**Table of mean nearest-neighbour distance and density of states near the Fermi level for crystals that contain cobalt**

This table gives the mean nearest-neighbour distance and density of states near the Fermi level of 8 crystals that contain cobalt. The values are results of calculations with rev-vdW-DF2 in CP2K 2026.2.

```
crystal     structure  mean nearest-neighbour distance (Å)  DOS within 0.2 eV of the Fermi level (states/eV per atom)
CoNiPt2Si2        R3m                                2.300                                                        0.3
La2CoNi           R3m                                2.660                                                        1.1
Co2Ge        P6_3/mmc                                2.373                                                        1.1
CoTe2       CdI2 type                                2.581                                                        0.6
TiTaCo2Ru2       Imm2                                2.543                                                        1.2
CoSi2        fluorite                                2.318                                                        0.4
CoMo2        fluorite                                2.471                                                        1.3
CoPdO2           R-3m                                1.932                                                        0.2
```

Crystals with a higher density of states near the Fermi level tend to have a larger mean nearest-neighbour distance as well. The rule is not strict. Compare CoMo2 and La2CoNi. The density of states near the Fermi level of CoMo2 is higher, at 1.3 states/eV per atom against 1.1 states/eV per atom. Yet its mean nearest-neighbour distance is smaller: 2.471 Å against 2.660 Å. Among these crystals, the mean nearest-neighbour distance of La2CoNi is largest, namely 2.660 Å. That of CoPdO2 is smallest, namely 1.932 Å.